# Calculated longitudinal speed of sound, elastic constant C11 and formation energy of crystals of two elements

Consider the 9 crystals of two elements in the table below, whose longitudinal speed of sound, elastic constant C11 and formation energy have been obtained from AM05 calculations run in VASP.

| crystal | structure | longitudinal speed of sound (km/s) | C11 (GPa) | formation energy (eV/atom) |
|---|---|---|---|---|
| TaC | rock salt | 6.68 | 785 | −0.6531 |
| TiC | rock salt | 10.20 | 565 | −0.8807 |
| ZrC | rock salt | 8.30 | 501 | −0.8965 |
| TiRu | CsCl type | 6.68 | 453 | −0.7259 |
| GaIr3 | Cu3Au type | 4.82 | 381 | −0.0373 |
| TiP | rock salt | 7.80 | 366 | −1.1597 |
| MnPt3 | Cu3Au type | 4.68 | 360 | −0.3037 |
| Co3Pt | Cu3Au type | 5.45 | 327 | −0.0435 |
| NaCu2 | cubic Laves | 4.60 | 110 | 0.1870 |

As a rule, though not without exceptions, a higher longitudinal speed of sound goes together with a higher elastic constant C11 in this table. ZrC and TaC go against this tendency. ZrC has the higher longitudinal speed of sound (8.30 km/s against 6.68 km/s), yet its elastic constant C11 is lower: 501 GPa against 785 GPa. For the 3 crystals that contain carbon, the elastic constant C11 averages 617 GPa, whereas the remaining crystals have a mean of 333 GPa.